For each of 9 point defects in crystals that contain aluminium, the table shows the maximum shift of a host atom, density of states near the Fermi level and outward shift of the neighbours. These are calculated values (PBEsol, VASP 6.6.1).

| crystal | crystal structure | defect | max. shift of a host atom (Å) | DOS within 0.4 eV of the Fermi level (states/eV per atom) | mean outward shift of neighbours (Å) |
|---|---|---|---|---|---|
| Al2Cu | CdI2 type | Cu-on-Al antisite, cell of 27 atoms | 0.05 | 0.3 | 0.0 |
| ZrAl3 | I4/mmm | Al vacancy (site 3 of 3), cell of 31 atoms | 0.06 | 0.3 | 0.0 |
| Al4CuRu | R-3m | Cu-on-Ru antisite, cell of 24 atoms | 0.04 | 0.4 | 0.0 |
| AlSb | P1 | Al-on-Sb antisite (site 1 of 5), cell of 30 atoms | 0.27 | 0.5 | -0.1 |
| Zr4Al2CO | P-3m1 | Al vacancy, cell of 31 atoms | 0.10 | 0.5 | 0.0 |
| TiAlRu2 | P4/mmm | Ru vacancy, cell of 31 atoms | 0.04 | 0.6 | 0.0 |
| Al2Co | CdI2 type | Al-on-Co antisite, cell of 27 atoms | 0.17 | 0.6 | 0.2 |
| Ti4AlCdC2 | P-6m2 | Al vacancy, cell of 31 atoms | 0.03 | 0.6 | 0.0 |
| TiNbAl2Ru4 | P4/mmm | Al vacancy (site 1 of 2), cell of 31 atoms | 0.05 | 0.7 | 0.0 |

Knowing the maximum shift of a host atom of a crystal in this table says little about its density of states near the Fermi level.